# A comparison of refractive index at 589 nm with excitons and exciton binding energy across crystals of three elements

For 9 crystals of three elements, we collect here the refractive index at 589 nm with excitons and exciton binding energy as obtained from HSE06+BSE calculations carried out in VASP. All calculations start from crystal structures that were first relaxed with r2SCAN.

| crystal | refractive index at 589 nm, with excitons | binding energy of the lowest direct exciton (eV) |
|---|---|---|
| ZrZnN2 (P3m1) | 2.985 | 0.251 |
| BiVO4 (I4_1/amd) | 2.468 | 0.470 |
| YCuO2 (R-3m) | 2.351 | 0.939 |
| ScTaO4 (C2/c) | 2.319 | 0.510 |
| ScVO4 (I4_1/amd) | 2.256 | 0.768 |
| Mg3Zn2O5 (Immm) | 1.905 | 0.501 |
| YPO4 (I4_1/amd) | 1.829 | 0.981 |
| SnSiO4 (P312) | 1.689 | 0.988 |
| CaCdF4 (P4/mmm) | 1.610 | 1.128 |

On the whole, the refractive index at 589 nm with excitons is lower where the exciton binding energy is larger, although the trend is not strict. An example of an exception is provided by YCuO2 and Mg3Zn2O5. The exciton binding energy is larger for YCuO2 (0.939 eV) than for Mg3Zn2O5 (0.501 eV), but the refractive index at 589 nm with excitons is higher for YCuO2, at 2.351 against 1.905. In terms of exciton binding energy, the table spans from ZrZnN2, at 0.251 eV, up to CaCdF4, at 1.128 eV.